Computed change in volume per atom and maximum gap near the Fermi level across point defects in crystals that contain tungsten

Below are 13 point defects in crystals that contain tungsten with their change in volume per atom and maximum gap near the Fermi level. All values were calculated with r2SCAN+rVV10 using VASP 6.6.1.

```
crystal    crystal structure                      defect  change in volume (%)  max. gap near the Fermi level (eV)
W2Mo2Se7S               P3m1  Ta-doped, cell of 36 atoms                 0.589                                0.26
WTe2                P6_3/mmc  Cl-doped, cell of 24 atoms                -1.325                                0.29
W2Te2SeS                P3m1  Cl-doped, cell of 24 atoms                -1.679                                0.32
WTeSe                  P-6m2  Nb-doped, cell of 24 atoms                 1.198                                0.34
W3MoSe8                 Pmm2                    12.5% Br                 0.907                                0.43
WMoSe2S2                P3m1  Ta-doped, cell of 24 atoms                 0.531                                0.48
W2SeS3                  P3m1                    12.5% Ta                 0.541                                0.53
WMoTe2Se2               P3m1   S-doped, cell of 36 atoms                -0.493                                0.53
WMo3Te4S4                 Pm  Ta-doped, cell of 24 atoms                 0.692                                0.56
W3MoTe8                 Imm2                    6.25% Bi                 0.299                                0.60
W4TeSe3S4                 Pm                    12.5% Cr                -0.924                                0.62
WMoTeSe3                P3m1  Ta-doped, cell of 24 atoms                 0.419                                0.63
W2TeSe3                 P3m1                    16.7% Sb                -0.323                                0.93
```

Values of maximum gap near the Fermi level range from 0.26 eV for Ta-doped W2Mo2Se7S to 0.93 eV for W2TeSe3 with 16.7% Sb. The data show no evident relation between the maximum gap near the Fermi level and the change in volume per atom.